This exercise uses calculated data for 9 crystals of space group P3m1 that contain carbon. The table gives Debye temperature and elastic constant C33, obtained with PBE in GPAW 26.7.0.

```
crystal   elastic Debye temperature (K)  C33 (GPa)
SiC2                            1232.98      664.1
SiC                             1140.76      532.1
Si4SnC5                          869.28      476.4
Al2CS                            622.96      140.5
TaSiC2                           514.39      375.9
Li3LaSeC                         388.07      113.6
ZrWC                             374.27      406.9
HfMoC                            319.83      385.6
BaZn2TeC                         204.74      110.6
```

The elastic constant C33 and the Debye temperature go roughly hand in hand here. A higher elastic constant C33 generally comes with a higher Debye temperature. ZrWC and Al2CS run against this tendency. Although ZrWC has the higher elastic constant C33 (406.9 GPa, compared with 140.5 GPa for Al2CS), its Debye temperature of 374.27 K is lower than the 622.96 K of Al2CS. Likewise, HfMoC does not follow the tendency when set beside Li3LaSeC. Its elastic constant C33 of 385.6 GPa is higher than the 113.6 GPa of Li3LaSeC. Its Debye temperature of 319.83 K is nevertheless lower than the 388.07 K of Li3LaSeC. Look at the column for the Debye temperature. Its largest entry, 1232.98 K, is that of SiC2. Its smallest entry, 204.74 K, is that of BaZn2TeC. Of the crystals in the table, 4 contain silicon. Their average Debye temperature is 939.35 K. For the remaining crystals the average is 381.97 K.